**Films that contain lanthanum: calculated mean nearest-neighbour distance and band gap**

The table below lists the mean nearest-neighbour distance and band gap of 8 films that contain lanthanum, calculated with PBEsol in VASP.

```
crystal          crystal structure                    film  mean nearest-neighbour distance (Å)  band gap (eV)
LaAlO3(11-20)                 R-3c                   8.0 Å                                1.959           3.78
LaTaO4(110)                   C2/m                   7.7 Å                                1.975           4.24
LiLa2TaO6(010)              P2_1/c                   5.8 Å                                1.999           3.37
LaCo2As2(101)               I4/mmm                  11.2 Å                                2.408           0.00
La2CCl(11-20)                 R-3m                   3.8 Å                                2.496           0.00
LaAl2Ge2(11-20)                  –  8 Å, La at the surface                                2.634           0.00
NaLaS2(110)               I4_1/amd                   6.1 Å                                2.750           1.90
CaLaCd2(110)               Heusler                   8.1 Å                                3.241           0.00
```

- Where the band gap is larger, the mean nearest-neighbour distance is usually smaller.
- The trend has exceptions. NaLaS2(110) has a larger band gap than LaCo2As2(101) (1.90 eV against 0.00 eV), yet its mean nearest-neighbour distance, 2.750 Å, is larger than that of LaCo2As2(101), 2.408 Å.
- If we split the table into crystals that contain oxygen and those that do not, the 3 in the first group have a mean band gap of 3.80 eV and the rest a mean of 0.38 eV.